**Effective electron mass, density and mean nearest-neighbour distance of crystals that contain boron**

Below are effective electron mass, density and mean nearest-neighbour distance of 8 crystals that contain boron. All values were calculated in VASP with rev-vdW-DF2.

```
crystal   structure  electron mass (mₑ)  density (g/cm³)  mean nearest-neighbour distance (Å)
B2Te3          R-3c                 0.2            4.996                               2.1828
B3SbN2         P31m                 0.3            3.660                               1.6021
ScBN2          Pmma                 0.3            3.480                               1.6160
In2B3N5        Fmm2                 0.6            4.781                               1.5743
ScGa2BN4       P3m1                 0.6            5.195                               1.8102
B2O3           R-3c                 0.7            2.318                               1.3749
InB7N8         Cmm2                 0.8            3.213                               1.4946
B5SbN6           Cm                 1.0            3.166                               1.5067
```

Where the mean nearest-neighbour distance is larger, the effective electron mass is mostly smaller. The trend does not hold for ScGa2BN4 and B3SbN2. ScGa2BN4 has the larger mean nearest-neighbour distance, 1.8102 Å against 1.6021 Å, but its effective electron mass is larger, 0.6 mₑ against 0.3 mₑ. At 1.0 mₑ, the effective electron mass of B5SbN6 is the largest effective electron mass in the table. At 0.2 mₑ, that of B2Te3 is the smallest effective electron mass.